# Properties of point defects in crystals that contain silicon: gap between filled and empty levels and maximum atomic spin moment

Calculated values of gap between filled and empty levels and maximum atomic spin moment are given below for 7 point defects in crystals that contain silicon. All calculations were performed with r2SCAN+D3(BJ) in GPAW 26.7.0. The geometries used here were obtained from an earlier relaxation with PBE.

| crystal | crystal structure | defect | gap between filled and empty levels (eV) | max. spin moment of an atom (μB) |
|---|---|---|---|---|
| SnSiO4 | Cmmm | 12.5% N, +3% biaxial strain in the (010) plane | 1.7 | 0.343 |
| SiGe3O8 | P2/m | 12.5% N | 1.4 | 0.323 |
| Zn2SiO4 | I-42d | Sb-doped, cell of 28 atoms | 0.1 | 0.279 |
| Si2GeN4 | Pm | 12.5% C | 0.8 | 0.244 |
| SiO2 | C2 | Ga-doped, cell of 24 atoms | 0.2 | 0.185 |
| Si5GeN8 | I-4 | Sb-doped, cell of 28 atoms | 0.2 | 0.156 |
| SiC | wurtzite | Bi-doped, cell of 36 atoms | 0.0 | 0.082 |

Where the gap between filled and empty levels is larger, the maximum atomic spin moment is usually larger too. Not all crystals follow this pattern. For Ga-doped SiO2, the gap between filled and empty levels is 0.2 eV and thus larger than the 0.1 eV of Sb-doped Zn2SiO4, while the maximum atomic spin moment of Ga-doped SiO2 (0.185 μB) is smaller than that of Sb-doped Zn2SiO4 (0.279 μB).